**Crystals of space group P3_121: lattice parameter a and formation energy**

For 11 crystals of space group P3_121, lattice parameter a and formation energy were calculated with SevenNet-0, using SevenNet. Mean atomic mass is fixed by the formula, so it is not a result of these calculations.

| crystal | mean atomic mass (u) | a (Å) | formation energy (eV/atom) |
|---|---|---|---|
| AlSbO4 | 35.5 | 5.30 | -1.93 |
| SiO2 | 20.0 | 5.02 | -2.84 |
| TiO2 | 26.6 | 5.66 | -3.05 |
| GaAsO4 | 34.8 | 5.11 | -1.51 |
| GeSe2 | 76.9 | 6.29 | -0.22 |
| AlPO4 | 20.3 | 5.06 | -2.70 |
| BPO4 | 17.6 | 4.54 | -2.31 |
| BAsO4 | 25.0 | 4.63 | -1.67 |
| GaSbO4 | 42.6 | 5.26 | -1.43 |
| AlAsO4 | 27.7 | 5.13 | -2.01 |
| SnO2 | 50.2 | 5.38 | -1.37 |

The formation energy and the mean atomic mass tend to rise together: a higher formation energy mostly comes with a higher mean atomic mass. An exception: BPO4 has a higher formation energy than TiO2 (-2.31 eV/atom against -3.05 eV/atom), while its mean atomic mass is lower (17.6 u against 26.6 u). A further exception: BAsO4 has a higher formation energy than AlAsO4, -1.67 eV/atom against -2.01 eV/atom, but its mean atomic mass is lower, 25.0 u against 27.7 u.